What follows is a table of 14 crystals of space group Imma with their formation energy and mean nearest-neighbour distance, each value calculated with PBE in GPAW.

```
crystal  formation energy (eV/atom)  mean nearest-neighbour distance (Å)
LaMnFe                         0.17                                 2.78
LaMnCu                         0.11                                 2.88
MgAl                           0.02                                 2.99
PdPt                          -0.02                                 2.79
GaTlAu                        -0.07                                 2.88
ZrVZn                         -0.10                                 2.67
NbVMn                         -0.18                                 2.59
TiVMn                         -0.24                                 2.56
YNiCu                         -0.29                                 2.72
TiSnTe4                       -0.37                                 2.82
PdPbO2                        -0.78                                 2.14
HfSnS4                        -0.93                                 2.57
Zr3TiN2                       -1.24                                 2.19
SrHfO3                        -3.33                                 2.18
```

No crystal in the table has a formation energy above that of LaMnFe, which is 0.17 eV/atom, or below that of SrHfO3, which is -3.33 eV/atom. The mean nearest-neighbour distance and the formation energy broadly go together here, so that a larger mean nearest-neighbour distance usually comes with a higher formation energy. Not every pair fits, though. TiSnTe4 has a mean nearest-neighbour distance of 2.82 Å and ZrVZn one of 2.67 Å, so TiSnTe4 is the one with the larger mean nearest-neighbour distance, and still its formation energy of -0.37 eV/atom is lower than the -0.10 eV/atom of ZrVZn. GaTlAu and LaMnFe go against it too, since GaTlAu has the larger mean nearest-neighbour distance (2.88 Å against 2.78 Å) and yet its formation energy is lower than that of LaMnFe (-0.07 eV/atom against 0.17 eV/atom).